**Films with (010) faces that contain phosphorus: electron affinity, ionisation energy and minimum direct gap**

We consider 17 films with (010) faces that contain phosphorus. Their electron affinity, ionisation energy and minimum direct gap were calculated with VASP 6.6.1 at the r2SCAN level and are listed below. The crystal structures had been relaxed with PBEsol before these calculations.

```
crystal             crystal structure    film  electron affinity (eV)  ionisation energy (eV)  minimum direct gap (eV)
Al5InP6(010)                       Cm  17.6 Å                    4.46                     5.9                     1.85
MgSiP2(010)                    Pna2_1  12.1 Å                    3.93                     5.9                     2.03
Al3Ga2AsP4(010)                    Cm   7.8 Å                    4.25                     5.8                     1.81
Al2InP3(010)                     Imm2  17.8 Å                    4.47                     5.8                     1.91
Ga2AsP(010)                        Cm   5.9 Å                    4.52                     5.7                     1.59
AlGa2AsP2(010)                     Cm   7.8 Å                    4.17                     5.6                     1.65
Al2AsP(010)                    Pmc2_1  13.6 Å                    3.96                     5.6                     1.92
Al2GaAsP2(010)                   Imm2  11.7 Å                    4.24                     5.6                     1.96
Al4SbAs2P(010)                     Cm  10.2 Å                    4.54                     5.5                     1.14
AlGa3As2P2(010)                    Cm   9.8 Å                    4.34                     5.4                     1.58
Al2GaIn3As3P3(010)                 Cm   6.1 Å                    4.71                     5.4                     0.93
AlGaIn3P5(010)                   Imm2   6.0 Å                    4.87                     5.4                     0.94
Al2B2PN3(010)                      Cm   4.0 Å                    4.22                     5.2                     1.06
Ga2In3AsP4(010)                  Imm2   6.1 Å                    4.82                     5.1                     0.96
Al6Sb3AsP2(010)                    Cm  18.6 Å                    4.31                     4.9                     1.20
In3SbAsP(010)                    Imm2   8.7 Å                    3.91                     4.9                     0.98
In3Sb2P(010)                     Imm2  20.1 Å                    4.20                     4.8                     0.55
```

The minimum direct gap ranges from 0.55 eV for In3Sb2P(010) to 2.03 eV for MgSiP2(010). A tendency can be seen in the table: a higher ionisation energy mostly comes with a larger minimum direct gap. An exception is Al2GaIn3As3P3(010). Its ionisation energy of 5.4 eV exceeds the 4.9 eV of Al6Sb3AsP2(010), but its minimum direct gap, 0.93 eV, is smaller than that of Al6Sb3AsP2(010), 1.20 eV. The 4 crystals that contain antimony have a mean minimum direct gap of 0.97 eV, while the others have one of 1.55 eV.